Calculated values of distance to the site's neighbours and change in volume per atom for 11 point defects in crystals that contain potassium follow. All runs used PBEsol in VASP 6.6.1.

| crystal | crystal structure | defect | mean distance to neighbours (Å) | change in volume (%) |
|---|---|---|---|---|
| KNaMg2F6 | P4/mmm | Cs-doped, cell of 40 atoms | 2.91 | 2.01 |
| K5Br2Cl3 | R-3m | 20% Sr | 3.24 | -1.02 |
| KLaIrO4 | I4mm | 25% N | 1.93 | 1.61 |
| RbK2Cl3 | Immm | 25% Ba | 3.08 | 7.25 |
| KLaTi2O6 | P4/mmm | 12.5% Sb | 1.97 | 1.46 |
| KLaSiS4 | P2_1/m | 12.5% Cl | 2.86 | 0.62 |
| RbKTl4Bi2 | R-3m | 25% Sn | 3.43 | -1.56 |
| K4SnTe4 | P-43m | 25% As | 2.56 | -3.18 |
| K4HgP2 | R-3m | 6.25% Ba, +0.8% biaxial strain in the (0001) plane | 3.56 | 0.74 |
| KLiTe | P4/nmm | 25% Co, +1.5% biaxial strain in the (001) plane | 2.70 | -1.97 |
| K6BrCl5 | C2/m | 10% S | 3.18 | 0.73 |

Across these entries, distance to the site's neighbours and change in volume per atom vary without a clear connection.